The table below gives the band gap and volume per atom of 10 crystals of space group I-42m, calculated with PBEsol in VASP 6.6.1.

| crystal | band gap (eV) | volume per atom (Å³) |
|---|---|---|
| Zr3GeO8 | 4.037 | 10.88 |
| K3VO4 | 3.744 | 19.91 |
| BaNa2SiSe4 | 2.171 | 27.40 |
| TiMnCu2S4 | 0.470 | 18.52 |
| Li2HgPbTe4 | 0.000 | 32.61 |
| GaCuHg2S4 | 0.000 | 21.65 |
| Na4ZnCdFe2As4 | 0.000 | 19.70 |
| In2Ag7Au5Sn2 | 0.000 | 18.03 |
| KNb2AlO6 | 0.000 | 11.60 |
| KYPb2O6 | 0.000 | 14.30 |

Of the crystals listed, Li2HgPbTe4 has the largest volume per atom, at 32.61 Å³, and Zr3GeO8 the smallest volume per atom, at 10.88 Å³. In this table the volume per atom and the band gap vary without any obvious connection to one another. Comparing K3VO4 with Na4ZnCdFe2As4 shows that similar volumes per atom (19.91 Å³, 19.70 Å³) can coexist with quite different band gaps (3.744 eV, 0.000 eV).